**Table: mean nearest-neighbour distance and maximum zone-centre phonon frequency without LO shift for crystals of four elements**

For 14 crystals of four elements I calculated the mean nearest-neighbour distance and maximum zone-centre phonon frequency without LO shift with SevenNet-l3i5+D3(BJ), using SevenNet, and the following table sets out the results. The mean atomic mass is taken from the formula, so it is not a calculated result like the rest of the table.

```
crystal	structure	mean nearest-neighbour distance (Å)	max. phonon at Γ, no LO shift (cm⁻¹)	mean atomic mass (u)
SrCaZr2O6	P4/mmm	2.2502	838	40.6
Ca2TiSnO6	P4/mmm	2.1040	814	34.3
SiGeSn2O8	Cmmm	1.8690	792	38.8
Sr2ScBiO6	C2/c	2.1954	699	52.5
LaLuMgO4	Aem2	2.0699	689	57.5
MgZn4CdO6	Cm	1.9967	595	41.2
CeZrS2O2	R3m	2.3626	509	54.6
Sr2SnPbF8	P4mm	2.3071	450	54.4
ZrHfSe3S	Pm	2.6106	318	89.8
HfSnSe2S2	P3m1	2.6089	314	86.5
BaPbSO	R3m	2.7370	293	98.1
LaAgSO	P3m1	2.4057	277	73.7
Cd4PbSeS4	I-4m2	2.5899	265	86.4
GeSnBi4Te8	Cm	3.0322	161	146.3
```

At one end of the range in maximum zone-centre phonon frequency without LO shift stands SrCaZr2O6 with 838 cm⁻¹, at the other GeSnBi4Te8 with 161 cm⁻¹. Where the mean atomic mass is higher, the maximum zone-centre phonon frequency without LO shift is mostly lower.

Compare ZrHfSe3S and LaAgSO. The mean atomic mass is 89.8 u for ZrHfSe3S and 73.7 u for LaAgSO, the maximum zone-centre phonon frequency without LO shift 318 cm⁻¹ and 277 cm⁻¹. Here the crystal with the higher mean atomic mass has the higher maximum zone-centre phonon frequency without LO shift, contrary to the trend. Of the crystals in the table, 9 contain oxygen. Their mean maximum zone-centre phonon frequency without LO shift is 612 cm⁻¹, against 302 cm⁻¹ for the remaining ones.